**Calculated volume per atom and maximum zone-centre phonon frequency without LO shift of crystals that contain magnesium**

The following table gives volume per atom and maximum zone-centre phonon frequency without LO shift for 20 crystals that contain magnesium. The values were obtained with r2SCAN, as implemented in the unnamed plane-wave code.

<table>
<tr><th>crystal</th><th>volume per atom (Å³)</th><th>max. phonon at Γ, no LO shift (cm⁻¹)</th></tr>
<tr><td>MgCdPb2N4 (I-4)</td><td>16.1</td><td>544</td></tr>
<tr><td>MgWSe4 (P2/c)</td><td>23.7</td><td>274</td></tr>
<tr><td>La2MgTiO6 (R-3)</td><td>12.1</td><td>729</td></tr>
<tr><td>Li2Mg (cubic Laves)</td><td>20.0</td><td>501</td></tr>
<tr><td>MgHfO3 (R3c)</td><td>11.4</td><td>762</td></tr>
<tr><td>Mg2SiGeO6 (C2/m)</td><td>8.6</td><td>792</td></tr>
<tr><td>MgGeSb2 (I-42d)</td><td>31.4</td><td>258</td></tr>
<tr><td>MgBr2 (rutile)</td><td>26.8</td><td>278</td></tr>
<tr><td>MgZnSn4O10 (Amm2)</td><td>13.0</td><td>753</td></tr>
<tr><td>CaMgC4 (Cmmm)</td><td>15.1</td><td>1988</td></tr>
<tr><td>Mg2SnO4 (Pbam)</td><td>11.1</td><td>704</td></tr>
<tr><td>LaMg (CsCl type)</td><td>31.4</td><td>201</td></tr>
<tr><td>MgZr3 (I4/mmm)</td><td>22.5</td><td>268</td></tr>
<tr><td>MgZn2S3 (Cmc2_1)</td><td>20.6</td><td>384</td></tr>
<tr><td>Mg2Zn2CdSe5 (Imm2)</td><td>25.3</td><td>336</td></tr>
<tr><td>Mg2AsH (P4/mmm)</td><td>16.1</td><td>883</td></tr>
<tr><td>LiMgSb (P4/nmm)</td><td>21.5</td><td>360</td></tr>
<tr><td>MgSnSe3 (R-3)</td><td>24.6</td><td>245</td></tr>
<tr><td>Mg2SiGeN4 (I-4)</td><td>11.1</td><td>827</td></tr>
<tr><td>Mg3BeTe4 (P-43m)</td><td>30.8</td><td>391</td></tr>
</table>

Averaged over the 5 crystals that contain oxygen, the volume per atom is 11.2 Å³, compared with 22.5 Å³ for the rest. In general, the maximum zone-centre phonon frequency without LO shift is lower where the volume per atom is larger. Mg2AsH does not follow this tendency: its volume per atom is larger than that of Mg2SnO4 (16.1 Å³ compared with 11.1 Å³), yet its maximum zone-centre phonon frequency without LO shift is higher (883 cm⁻¹ compared with 704 cm⁻¹).